We have now calculated the mean nearest-neighbour distance, formation energy, minimum direct gap and density for 7 crystals of space group I4/mmm that contain nitrogen, using r2SCAN in VASP, and the results are collected in the table.

| crystal | mean nearest-neighbour distance (Å) | formation energy (eV/atom) | minimum direct gap (eV) | density (g/cm³) |
|---|---|---|---|---|
| Li2CN2 | 1.560 | -0.8351 | 4.1 | 1.5 |
| KNa2BN2 | 1.978 | -0.6937 | 2.9 | 2.3 |
| Li2GeN2 | 1.840 | -0.2297 | 2.6 | 2.6 |
| Li2SiN2 | 1.782 | -0.5110 | 2.1 | 1.7 |
| Ca2ZnN2 | 2.059 | -0.8871 | 1.3 | 3.6 |
| Y2GaN3 | 2.175 | -1.2622 | 1.3 | 6.0 |
| Sc3InN4 | 2.248 | -1.6156 | 1.1 | 5.4 |

On the whole, the formation energy goes down as the mean nearest-neighbour distance goes up, although some crystals may not fit the trend. Compare Li2GeN2 with Li2CN2. The mean nearest-neighbour distance is larger for Li2GeN2 (1.840 Å against 1.560 Å), but the formation energy of Li2GeN2 is higher (-0.2297 eV/atom against -0.8351 eV/atom).